This table lists ionisation energy, band gap and electron affinity for 8 films that contain selenium, all calculated with HSE06 in VASP 6.6.1. All structures had already been relaxed with r2SCAN before these calculations.

| crystal | crystal structure | film | ionisation energy (eV) | band gap (eV) | electron affinity (eV) |
|---|---|---|---|---|---|
| MnSeO3(100) | Pnma | 12.0 Å | 7.0 | 3.7 | 3.235 |
| Zn4SeS3(11-20) | P3m1 | 9.6 Å | 6.6 | 3.5 | 3.100 |
| CdSe(10-10) | wurtzite | 7.6 Å | 6.3 | 2.2 | 4.051 |
| InAgSe2(110) | I-42d | 8.6 Å | 6.3 | 2.0 | 4.275 |
| Cd2HgTe2Se(11-20) | P3m1 | 4.5 Å | 5.9 | 2.4 | 3.496 |
| ZnHgTeSe(11-20) | R3m | 8.6 Å | 5.7 | 1.8 | 3.898 |
| TlCuSe2(110) | I-42d | 8.3 Å | 5.4 | 0.7 | 4.687 |
| SnPb2Te2Se(100) | Imm2 | 8.9 Å | 4.7 | 1.0 | 3.662 |

The range of electron affinity runs from 3.100 eV for Zn4SeS3(11-20) up to 4.687 eV for TlCuSe2(110). Band gap and electron affinity mostly pull in opposite directions in this table. It doesn't hold for CdSe(10-10) compared with SnPb2Te2Se(100). Its band gap is larger (2.2 eV against 1.0 eV), yet its electron affinity, at 4.051 eV, is larger than that of SnPb2Te2Se(100), at 3.662 eV.